The band gaps of crystals that contain aluminium from calculation

Below are the band gaps of 14 crystals that contain aluminium, obtained from G0W0@PBE calculations in ABINIT. Geometries come from a separate, earlier relaxation with r2SCAN. The mean atomic mass is not a calculated result but follows directly from the chemical formula.

```
crystal	mean atomic mass (u)	band gap (eV)
AlPO4 (I-4)	20.3	8.97
NbAlO4 (P-4m2)	30.6	3.47
AlP (zinc blende)	29.0	2.38
AlAs (wurtzite)	51.0	2.31
Al3AsP2 (P3m1)	36.3	1.98
Al2CuAgO4 (P-6m2)	36.2	1.95
ScAlN2 (P4/mmm)	25.0	1.66
AlBAsN (P3m1)	31.7	1.28
AlGa2As3 (P3m1)	65.2	1.27
SrAlGeH (P3m1)	47.1	1.21
SrAlSiH (P3m1)	35.9	1.17
SrAlSnH (P3m1)	58.6	1.02
Al3Sb2As (P3m1)	66.6	0.92
AlGa2Sb3 (P3m1)	88.6	0.70
```

Crystals with a higher mean atomic mass tend to have a smaller band gap. AlAs is an exception: its mean atomic mass is higher than that of AlBAsN (51.0 u against 31.7 u), yet its band gap is larger (2.31 eV against 1.28 eV). Replacing one element by its heavier group neighbours does not shift the band gap steadily either way: SrAlSiH 1.17 eV, SrAlGeH 1.21 eV, SrAlSnH 1.02 eV.